The values of band gap and volume per atom in the table come from LDA calculations in GPAW 26.7.0 on 7 crystals of space group C2.

<table>
<tr><th>crystal</th><th>band gap (eV)</th><th>volume per atom (Å³)</th></tr>
<tr><td>HfSi2O6</td><td>5.1</td><td>14.67</td></tr>
<tr><td>Nb4AsP3</td><td>0.0</td><td>15.64</td></tr>
<tr><td>Nb3AsP2</td><td>0.0</td><td>15.77</td></tr>
<tr><td>TiSi2O6</td><td>4.5</td><td>13.73</td></tr>
<tr><td>Si8Ge2SnC</td><td>0.0</td><td>19.06</td></tr>
<tr><td>ZrSi2O6</td><td>5.2</td><td>14.73</td></tr>
<tr><td>Al3Hg5</td><td>0.0</td><td>20.82</td></tr>
</table>

Crystals with a larger volume per atom mostly have a smaller band gap. An exception is ZrSi2O6, whose volume per atom of 14.73 Å³ is larger than that of TiSi2O6 (13.73 Å³), while its band gap, 5.2 eV, is larger than that of TiSi2O6, 4.5 eV. The table places Al3Hg5 at the top in volume per atom, with 20.82 Å³, and TiSi2O6 at the bottom, with 13.73 Å³.